In the table, 17 films that contain aluminium are listed together with their minimum direct gap, electron affinity and ionisation energy, obtained from r2SCAN calculations performed in GPAW 26.7.0. The geometries were taken from an earlier relaxation with PBE.

```
crystal,crystal structure,film,minimum direct gap (eV),electron affinity (eV),ionisation energy (eV)
RbAlF4(100),P4/mbm,10.4 Å,6.90,0.94,7.838
LiAlO2(11-20),R-3m,8.5 Å,4.20,1.95,6.147
AlGaO3(0001),–,"9 Å, Ga at the surface",4.17,2.72,6.876
Al2GaBiO6(0001),–,"9 Å, Bi at the surface",4.11,0.68,4.781
AlN(11-20),wurtzite,9.4 Å,3.53,2.53,6.067
GaAlN2(11-20),P3m1,9.5 Å,2.74,3.33,6.071
AlGaAsN(11-20),P3m1,3.6 Å,2.62,3.12,5.740
AlGaB2N4(11-20),P3m1,7.2 Å,2.43,2.81,5.246
AlP(11-20),wurtzite,7.8 Å,2.26,3.88,6.136
AlIn4As5(010),Cm,4.3 Å,1.96,3.51,5.451
AlGa2As2P(11-20),P3m1,8.0 Å,1.81,4.03,5.510
Al2GaAsP2(11-20),P3m1,7.9 Å,1.78,4.17,5.745
Al2Ga2InAs5(010),Cm,8.2 Å,1.65,3.94,5.406
AlAs(110),zinc blende,10.1 Å,1.60,4.49,5.623
AlCuTe2(110),I-42d,10.8 Å,1.50,4.06,5.229
AlGaSbP(11-20),P3m1,8.3 Å,1.47,3.84,5.306
AlGa2In3As3P3(10-10),P31m,12.3 Å,1.39,3.81,5.202
```

The minimum direct gaps range from 1.39 eV for AlGa2In3As3P3(10-10) to 6.90 eV for RbAlF4(100). When the crystals are compared in pairs, the one with the larger electron affinity usually has the smaller minimum direct gap. Compare Al2GaAsP2(11-20) and AlGa2In3As3P3(10-10): the electron affinity is larger for Al2GaAsP2(11-20) (4.17 eV against 3.81 eV), whereas the minimum direct gap of Al2GaAsP2(11-20) is larger (1.78 eV against 1.39 eV). This does not follow the tendency. Separating the 3 crystals that contain oxygen from the others gives mean minimum direct gaps of 4.16 eV and 2.40 eV, respectively.